**A table of crystals of space group C2/m that contain oxygen with their maximum atomic spin moment and Young's modulus**

Calculations with PBEsol in the unnamed code supply the maximum atomic spin moment and Young's modulus of 12 crystals of space group C2/m that contain oxygen, and these values make up the table below. The mean atomic mass in the table is not a result of the calculations. It follows directly from the chemical formula.

| crystal | max. spin moment of an atom (μB) | mean atomic mass (u) | Young's modulus (GPa) |
|---|---|---|---|
| Nb2Mn2O7 | 3.916 | 37.1 | 45.5 |
| MnH4Cl2O2 | 4.037 | 18.0 | 17.3 |
| FeH4Cl2O2 | 3.276 | 18.1 | 23.5 |
| MgVO2 | 1.954 | 26.8 | 268.8 |
| Ca2TiMn2O8 | 2.344 | 28.1 | 161.4 |
| GdGaO3 | 6.786 | 55.0 | 143.3 |
| Sr4MnPdO6 | 2.841 | 50.7 | 155.7 |
| Mg4NiO5 | 1.550 | 23.6 | 285.6 |
| GdGa3O6 | 6.847 | 46.2 | 154.5 |
| Ca2Ti2MnO8 | 2.390 | 27.6 | 150.3 |
| Mg2VO3 | 1.998 | 24.6 | 286.0 |
| TiV3O8 | 0.769 | 27.4 | 294.9 |

The Young's modulus ranges from 17.3 GPa for MnH4Cl2O2 to 294.9 GPa for TiV3O8. In most cases, the crystals whose maximum atomic spin moment is larger are those whose Young's modulus is lower.

Consider, as a counterexample, GdGa3O6 and FeH4Cl2O2. The maximum atomic spin moment is 6.847 μB for GdGa3O6 and 3.276 μB for FeH4Cl2O2, whereas the Young's modulus is 154.5 GPa and 23.5 GPa, so the Young's modulus of GdGa3O6 is higher despite its larger maximum atomic spin moment. The 3 crystals that contain vanadium have a mean Young's modulus of 283.2 GPa, the others one of 126.3 GPa.